### Formation energy, effective electron mass and density of crystals that contain zirconium

The following table collects calculated values of the formation energy, effective electron mass and density for 6 crystals that contain zirconium. Each value was obtained with PBE, as implemented in CP2K.

```
crystal        structure  formation energy (eV/atom)  electron mass (mₑ)  density (g/cm³)
Zr3HfO8             C2/c                      −3.452               0.865            7.037
Ba3Zr2HfO9          Cmmm                      −3.343               0.488            6.702
ZrHfGe2O8          I-4m2                      −2.513               0.486            6.264
ZrTiO4              R-3m                      −3.038               1.004            5.424
ZrSi4C5              I-4                      −0.124               0.831            3.792
Zr2HfSi2PbO12         C2                      −2.578               2.235            3.553
```

The density ranges from 3.553 g/cm³ for Zr2HfSi2PbO12 to 7.037 g/cm³ for Zr3HfO8. The density and the formation energy tend to move in opposite directions. ZrHfGe2O8 and ZrTiO4 run against this tendency. ZrHfGe2O8 has the higher density (6.264 g/cm³ against 5.424 g/cm³), yet its formation energy is higher (−2.513 eV/atom against −3.038 eV/atom).